Calculated minimum direct gaps of crystals of two elements

Given: the minimum direct gaps of 9 crystals of two elements, as calculated with LDA in Elk 10.4.9. The structures had been relaxed beforehand with a different method, PBE. The mean atomic mass needs no calculation of the crystal. The formula gives it.

| crystal | structure | mean atomic mass (u) | minimum direct gap (eV) |
|---|---|---|---|
| K2Te | antifluorite | 68.60 | 1.94 |
| RuSi | P2_13 | 64.58 | 0.31 |
| CuCl | wurtzite | 49.50 | 0.42 |
| ZnO | P4_2/mnm | 40.69 | 0.68 |
| SnC3 | P-4m2 | 38.69 | 0.57 |
| CaS | rock salt | 36.07 | 2.98 |
| AlCl3 | R-3c | 33.33 | 3.00 |
| ScF3 | ReO3 type | 25.49 | 6.52 |
| Li2O | Pn-3m | 9.96 | 3.11 |

At 6.52 eV, the minimum direct gap of ScF3 is the largest. At 0.31 eV, that of RuSi is the smallest. As a tendency, the mean atomic mass is lower where the minimum direct gap is larger. K2Te breaks this tendency: its minimum direct gap is larger than that of CuCl (1.94 eV against 0.42 eV), yet its mean atomic mass is higher (68.60 u against 49.50 u).